Crystals of space group I4/mmm that contain germanium and their calculated volume per atom and density

Using the unnamed code with PBE, the volume per atom and density were calculated for 16 crystals of space group I4/mmm that contain germanium, and the results are collected below. The mean atomic mass column follows from the formulas and is not an outcome of the calculations.

```json
[
  {"crystal": "Sc4GeSe", "mean atomic mass (u)": 55.24, "volume per atom (Å³)": 28.3, "density (g/cm³)": 3.239},
  {"crystal": "Ge2SnP2", "mean atomic mass (u)": 65.18, "volume per atom (Å³)": 29.9, "density (g/cm³)": 3.625},
  {"crystal": "Cs3Ge", "mean atomic mass (u)": 117.84, "volume per atom (Å³)": 51.0, "density (g/cm³)": 3.837},
  {"crystal": "InGe3S2", "mean atomic mass (u)": 66.14, "volume per atom (Å³)": 24.7, "density (g/cm³)": 4.441},
  {"crystal": "SiGe3Sn2", "mean atomic mass (u)": 80.57, "volume per atom (Å³)": 27.0, "density (g/cm³)": 4.957},
  {"crystal": "Ge5S", "mean atomic mass (u)": 65.87, "volume per atom (Å³)": 21.6, "density (g/cm³)": 5.073},
  {"crystal": "In2GeS2", "mean atomic mass (u)": 73.28, "volume per atom (Å³)": 23.9, "density (g/cm³)": 5.083},
  {"crystal": "Ge4P", "mean atomic mass (u)": 64.30, "volume per atom (Å³)": 19.7, "density (g/cm³)": 5.416},
  {"crystal": "Ge2Sb3Se", "mean atomic mass (u)": 98.25, "volume per atom (Å³)": 28.7, "density (g/cm³)": 5.681},
  {"crystal": "Ge2Sn3", "mean atomic mass (u)": 100.28, "volume per atom (Å³)": 24.7, "density (g/cm³)": 6.732},
  {"crystal": "In2Ge", "mean atomic mass (u)": 100.76, "volume per atom (Å³)": 24.6, "density (g/cm³)": 6.810},
  {"crystal": "CuGe2", "mean atomic mass (u)": 69.60, "volume per atom (Å³)": 16.8, "density (g/cm³)": 6.872},
  {"crystal": "GeSn2", "mean atomic mass (u)": 103.35, "volume per atom (Å³)": 24.9, "density (g/cm³)": 6.890},
  {"crystal": "YbCr2Ge2", "mean atomic mass (u)": 84.46, "volume per atom (Å³)": 17.6, "density (g/cm³)": 7.983},
  {"crystal": "CrMo2Ge6", "mean atomic mass (u)": 75.52, "volume per atom (Å³)": 15.0, "density (g/cm³)": 8.383},
  {"crystal": "MoGe2", "mean atomic mass (u)": 80.40, "volume per atom (Å³)": 15.4, "density (g/cm³)": 8.681}
]
```

In general, the density is lower where the volume per atom is larger, although the trend is not strict. The tendency does not hold for GeSn2 compared with Ge5S. Although the volume per atom of GeSn2 is larger, 24.9 Å³ as opposed to 21.6 Å³, its density of 6.890 g/cm³ is higher than the 5.073 g/cm³ of Ge5S. In comparison with Ge5S, the crystal GeSn2 has more volume per atom yet a higher density. The reason is the mean atomic mass: 103.35 u for GeSn2 and 65.87 u for Ge5S. Among the crystals listed, Cs3Ge has the largest volume per atom (51.0 Å³) and CrMo2Ge6 the smallest (15.0 Å³).